**Calculated ionisation energy, minimum direct gap and electron affinity of films with (110) faces**

This table lists the ionisation energy, minimum direct gap and electron affinity of 8 films with (110) faces. All values were calculated with HSE06 in VASP 6.6.1. The structures used here are not relaxed with the same method. They were relaxed earlier with PBEsol.

```
crystal           crystal structure                    film  ionisation energy (eV)  minimum direct gap (eV)  electron affinity (eV)
CsF(110)                  rock salt                   4.3 Å                    6.65                      5.8                     0.9
RbI(110)                  CsCl type                  12.3 Å                    5.63                      4.2                     1.4
LiH(110)                  rock salt                  14.1 Å                    5.02                      4.0                     1.0
AlN(110)                  rock salt                   7.2 Å                    5.30                      1.9                     3.4
Ga2Cu2Te3Se(110)                  –  8 Å, Se at the surface                    5.45                      1.9                     3.7
InCuTe2(110)                  I-42d                   4.4 Å                    5.33                      1.8                     3.6
PbS(110)                  rock salt                  12.5 Å                    4.90                      1.6                     3.3
InSb(110)               zinc blende                   9.2 Å                    4.93                      1.5                     3.6
```

Of the crystals listed, CsF(110) has the highest ionisation energy (6.65 eV) and PbS(110) the lowest (4.90 eV). As a rule, the minimum direct gap is larger where the ionisation energy is higher. This is a tendency, not a strict law. Compare InCuTe2(110) with LiH(110). Although InCuTe2(110) has the higher ionisation energy (5.33 eV, against 5.02 eV), its minimum direct gap of 1.8 eV is smaller than the 4.0 eV of LiH(110).